**Calculated mean nearest-neighbour distance and density for crystals of space group C2/m**

The mean nearest-neighbour distance and density of 12 crystals of space group C2/m are tabulated below. I obtained them from calculations with PBE, carried out in the unnamed plane-wave code.

| crystal | mean nearest-neighbour distance (Å) | density (g/cm³) |
|---|---|---|
| Li2CO3 | 1.554 | 2.2 |
| V6O13 | 1.763 | 3.9 |
| Li3Al2GaO6 | 1.983 | 3.9 |
| NbO2 | 1.938 | 5.0 |
| TaVO5 | 1.808 | 5.6 |
| Sb4Te3Se3 | 2.897 | 5.7 |
| Ti2NbN3 | 2.132 | 6.4 |
| HfTi5N6 | 2.107 | 6.9 |
| BaBiO3 | 2.285 | 7.7 |
| W2MoSi6 | 2.606 | 8.5 |
| Hf2Ru5N7 | 2.120 | 11.0 |
| Hf2TaNbC4 | 2.263 | 11.9 |

Sorting the table by density puts most crystals in a similar order by mean nearest-neighbour distance, so a higher density usually means a larger mean nearest-neighbour distance. One exception is Hf2Ru5N7: its density is higher than that of Sb4Te3Se3 (11.0 g/cm³ against 5.7 g/cm³), yet its mean nearest-neighbour distance is smaller (2.120 Å against 2.897 Å).

I find the largest mean nearest-neighbour distance for Sb4Te3Se3, 2.897 Å, and the smallest mean nearest-neighbour distance for Li2CO3, 1.554 Å. TaVO5 and Sb4Te3Se3 differ little in density (5.6 g/cm³ versus 5.7 g/cm³) and clearly in mean nearest-neighbour distance (1.808 Å versus 2.897 Å).

PBE usually gives volumes slightly larger than measured, and so densities slightly too low.